**Table of band gap, ionisation energy and electron affinity for films with (101) faces**

The table below lists the band gap, ionisation energy and electron affinity of 6 films with (101) faces, as I calculated them with LDA in VASP. For the structures I relied on a prior relaxation with PBEsol.

| crystal | crystal structure | film | band gap (eV) | ionisation energy (eV) | electron affinity (eV) |
|---|---|---|---|---|---|
| ZrO2(101) | P4_2/nmc | 11.8 Å | 3.6 | 7.13 | 3.559 |
| TeO2(101) | P4_12_12 | 8.1 Å | 2.3 | 6.31 | 4.014 |
| TiO2(101) | P4_2/mnm | 9.9 Å | 2.1 | 7.06 | 5.013 |
| Bi2SeO2(101) | I4/mmm | 7.4 Å | 1.6 | 4.99 | 3.358 |
| GaTlTe2(101) | I4/mcm | 5.3 Å | 0.6 | 5.06 | 4.429 |
| SrCu2S2(101) | I4/mmm | 10.7 Å | 0.6 | 4.72 | 4.093 |

I find that a larger band gap usually goes with a higher ionisation energy here. The tendency does not hold for TeO2(101) and TiO2(101). The band gap of TeO2(101) is larger (2.3 eV against 2.1 eV), but its ionisation energy (6.31 eV) is lower than that of TiO2(101) (7.06 eV). No crystal here has an ionisation energy above that of ZrO2(101) (7.13 eV) or below that of SrCu2S2(101) (4.72 eV).